Notes on crystals that contain chlorine: volume per atom and Poisson's ratio

Below you find the volume per atom and Poisson's ratio for 6 crystals that contain chlorine. The numbers are calculated values. We used SevenNet-l3i5+D3(BJ) in SevenNet. The column for mean atomic mass needs no calculation. The formula gives it directly. Some of these crystals exist only on paper. Calculations of this kind cannot show which of them can be made.

```
crystal     structure  mean atomic mass (u)  volume per atom (Å³)  Poisson's ratio
Li2BiCl5         I4/m                    50                23.907             0.30
InBiPCl           R3m                    98                27.098             0.38
Ba3SrCl4F4       I4mm                    60                22.641             0.32
Bi2PICl2       Pmn2_1                   108                30.700             0.33
ZrHf3N4Cl4         Cm                    69                16.955             0.30
LiBiCl4          C2/m                    60                25.517             0.26
```

In most cases a higher mean atomic mass goes with a higher Poisson's ratio. Take ZrHf3N4Cl4 and Ba3SrCl4F4. The mean atomic mass of ZrHf3N4Cl4 is higher, 69 u against 60 u. But its Poisson's ratio is lower, 0.30 against 0.32. The highest Poisson's ratio belongs to InBiPCl (0.38). The lowest Poisson's ratio belongs to LiBiCl4 (0.26).